For 7 crystals of space group Pmmm that contain bromine, the lattice parameter b and lattice parameter a were calculated with PBE. The program used was VASP. The table below shows the results.

| crystal | b (Å) | a (Å) |
|---|---|---|
| CsGeI2Br | 5.532 | 4.48 |
| Cs2Sn2I3Br3 | 6.147 | 5.89 |
| Sc2PBr2Cl | 5.364 | 5.18 |
| Cs2Sn2Br3Cl3 | 5.901 | 5.77 |
| CsPbIBr2 | 5.964 | 4.69 |
| Rb2SrSnIBr5 | 6.241 | 5.91 |
| Cs2Pb2I3Br3 | 6.244 | 5.99 |

The largest lattice parameter b in the table belongs to Cs2Pb2I3Br3 (6.244 Å), and the smallest to Sc2PBr2Cl (5.364 Å). In general, the lattice parameter a is larger where the lattice parameter b is larger, although there are exceptions. Compare CsGeI2Br and Sc2PBr2Cl. CsGeI2Br has the larger lattice parameter b, 5.532 Å against 5.364 Å. Its lattice parameter a, however, is smaller: 4.48 Å against 5.18 Å. For the 3 crystals that contain tin, the mean lattice parameter b is 6.096 Å, compared with 5.776 Å for the others. This type of calculation does not establish that all of these crystals can be made, and some of them have never existed outside calculations.